Computed values of density of states near the Fermi level, density and volume per atom for crystals of three elements

The table lists the density of states near the Fermi level, density and volume per atom of 9 crystals of three elements, calculated with revTPSS in VASP 6.6.1.

\begin{tabular}{lrrrr}
\hline
crystal & structure & DOS within 0.2 eV of the Fermi level (states/eV per atom) & density (g/cm³) & volume per atom (Å³) \\
\hline
LiGa2Ru & Heusler & 0.41 & 7.717 & 13.3 \\
Ga2PN & P3m1 & 0.08 & 4.883 & 15.7 \\
ZrRuAs & P-62m & 0.63 & 9.147 & 16.2 \\
HfTi2C3 & P-3m1 & 0.15 & 7.899 & 10.9 \\
B2SbN & P3m1 & 0.25 & 5.492 & 11.9 \\
Al3Ru2W3 & Pmm2 & 0.43 & 12.008 & 14.4 \\
YOs2Si2 & I4/mmm & 0.58 & 10.628 & 16.4 \\
NbAl6W & P4/mmm & 0.40 & 5.967 & 15.3 \\
Zn3BiP & Pmm2 & 0.24 & 6.818 & 21.2 \\
\hline
\end{tabular}

- A higher density is, for the most part, accompanied by a higher density of states near the Fermi level.
- Compare HfTi2C3 and NbAl6W: the first has the higher density, 7.899 g/cm³ against 5.967 g/cm³, but its density of states near the Fermi level is lower, 0.15 states/eV per atom against 0.40 states/eV per atom.
- The mean density of states near the Fermi level is 0.49 states/eV per atom for the 3 crystals that contain ruthenium and 0.28 states/eV per atom for the others.
- Of the crystals in the table, ZrRuAs has the highest density of states near the Fermi level, 0.63 states/eV per atom, and Ga2PN the lowest density of states near the Fermi level, 0.08 states/eV per atom.